For 14 crystals that contain calcium, the shear modulus, bulk modulus, mean nearest-neighbour distance and transverse speed of sound were calculated with PET-OMat-S using UPET 0.3.1. The results are given below.

| crystal | shear modulus (GPa) | bulk modulus (GPa) | mean nearest-neighbour distance (Å) | transverse speed of sound (km/s) |
|---|---|---|---|---|
| Ca4I5Br3 (Cm) | 7.0 | 10.1 | 3.0152 | 1.391 |
| CaMgAsBr (Pmm2) | 6.5 | 23.4 | 2.7056 | 1.552 |
| SrCa (Pmma) | 5.7 | 13.7 | 4.0326 | 1.614 |
| SrCa (R-3m) | 6.1 | 13.5 | 4.0883 | 1.667 |
| CaLa3In4 (I4mm) | 22.3 | 43.2 | 3.2616 | 1.890 |
| Sr4Ca4GeSn3 (Pm) | 17.9 | 28.3 | 3.2456 | 2.170 |
| Sr2CaAsBr3 (P4/mmm) | 20.0 | 32.6 | 3.0701 | 2.324 |
| Ca3Te2Se (P-6m2) | 22.3 | 38.8 | 3.1230 | 2.342 |
| Ca3Ag3As2P (P-6) | 37.5 | 61.0 | 2.8148 | 2.632 |
| CaSnS2 (Cmmm) | 30.5 | 54.6 | 2.8929 | 2.833 |
| Ca2NbFeO6 (Pmm2) | 41.7 | 94.8 | 2.0231 | 3.164 |
| KCaF3 (cubic perovskite) | 25.2 | 48.2 | 2.4256 | 3.164 |
| CaCoNiSi2 (I-4m2) | 58.9 | 104.4 | 2.4461 | 3.542 |
| SrCaTi2O6 (Fm-3m) | 104.7 | 170.2 | 2.1203 | 4.870 |

Where the bulk modulus is higher, the transverse speed of sound is usually higher as well. The tendency does not hold for CaMgAsBr and SrCa (R-3m). The bulk modulus of CaMgAsBr is higher, 23.4 GPa against 13.5 GPa, but its transverse speed of sound, 1.552 km/s, is lower than that of SrCa (R-3m), 1.667 km/s. The highest transverse speed of sound in the table belongs to SrCaTi2O6, at 4.870 km/s. The lowest transverse speed of sound belongs to Ca4I5Br3, at 1.391 km/s.